# Distance to the site's neighbours and change in volume per atom of yttrium-doped crystals that contain oxygen

Using MACE and MACE-MPA-0, the distance to the site's neighbours and change in volume per atom were calculated for 13 yttrium-doped crystals that contain oxygen. The results are tabulated below.

| crystal | crystal structure | defect | mean distance to neighbours (Å) | change in volume (%) |
|---|---|---|---|---|
| SrTiO3 | I4/mcm | Y-doped, cell of 40 atoms | 2.180 | 3.811 |
| ScSbO4 | Cmmm | Y-doped, cell of 24 atoms | 2.231 | 3.181 |
| HfSnO4 | Cmmm | Y-doped, cell of 24 atoms | 2.246 | 3.231 |
| Zr3HfO8 | P-4m2 | Y-doped, cell of 48 atoms | 2.254 | 1.365 |
| ZrHf3O8 | Pmm2 | Y-doped, cell of 24 atoms | 2.268 | 4.071 |
| ZrHfO4 | P-4m2 | Y-doped, cell of 24 atoms | 2.295 | 3.392 |
| LuPO4 | I4_1/amd | Y-doped, cell of 36 atoms | 2.345 | 1.001 |
| La2Ti2O7 | Cmc2_1 | Y-doped, cell of 44 atoms | 2.382 | -0.957 |
| CaCuO2 | P4/mmm | Y-doped, cell of 32 atoms | 2.439 | 0.445 |
| SrSiO3 | cubic perovskite | Y-doped, cell of 40 atoms | 2.546 | -0.628 |
| Ba5Ta4O15 | P-3m1 | Y-doped, cell of 24 atoms | 2.803 | -1.865 |
| SrTaNO2 | C2/m | Y-doped, cell of 40 atoms | 2.824 | -0.913 |
| Ba3Hf2SnO9 | P4/mmm | Y-doped, cell of 30 atoms | 2.859 | -0.907 |

Of all entries, Y-doped Ba3Hf2SnO9 shows the largest distance to the site's neighbours (2.859 Å). At the other end stands Y-doped SrTiO3, with 2.180 Å. There is a general tendency for the change in volume per atom to decrease as the distance to the site's neighbours increases, with some departures from it. The trend does not hold for Y-doped ZrHf3O8 and Y-doped ScSbO4. Although the distance to the site's neighbours of Y-doped ZrHf3O8 is larger (2.268 Å compared with 2.231 Å), its change in volume per atom of 4.071 % is larger than the 3.181 % of Y-doped ScSbO4. Another exception concerns Y-doped ZrHfO4 and Y-doped Zr3HfO8. Although the distance to the site's neighbours of Y-doped ZrHfO4 (2.295 Å) is larger than that of Y-doped Zr3HfO8 (2.254 Å), the change in volume per atom of Y-doped ZrHfO4 (3.392 %) is larger than that of Y-doped Zr3HfO8 (1.365 %). The 3 crystals that contain zirconium have a mean distance to the site's neighbours of 2.272 Å, compared with 2.486 Å for the others. Although their distances to the site's neighbours are almost equal, at 2.254 Å and 2.268 Å, Y-doped Zr3HfO8 and Y-doped ZrHf3O8 differ markedly in change in volume per atom: 1.365 % against 4.071 %.